### Densities of states near the Fermi level of crystals of two elements

The table lists densities of states near the Fermi level for 9 crystals of two elements, calculated with PW91 in GPAW. The crystal structures were relaxed beforehand with r2SCAN. Mean atomic masses follow from the chemical formulas and are not results of the calculations.

```
crystal   structure  DOS within 0.2 eV of the Fermi level (states/eV per atom)  mean atomic mass (u)
Si9C             Cm                                                      0.032                    26
Ru2B3      P6_3/mmc                                                      0.209                    47
LiAg           Cmcm                                                      0.276                    57
AlAg           R-3m                                                      0.343                    67
Nb2Se5       I4/mmm                                                      0.549                    83
Zr3Cu    Cu3Au type                                                      1.255                    84
WSe3      ReO3 type                                                      0.749                   105
Ga3Pt2        P-3m1                                                      0.231                   120
Ta5W3          P2/m                                                      0.788                   182
```

The density of states near the Fermi level is highest for Zr3Cu, at 1.255 states/eV per atom, and lowest for Si9C, at 0.032 states/eV per atom. The density of states near the Fermi level and the mean atomic mass largely follow each other: a higher density of states near the Fermi level usually comes with a higher mean atomic mass. An exception: the density of states near the Fermi level of Nb2Se5 is higher than that of Ga3Pt2 (0.549 states/eV per atom against 0.231 states/eV per atom), whereas its mean atomic mass is lower (83 u against 120 u).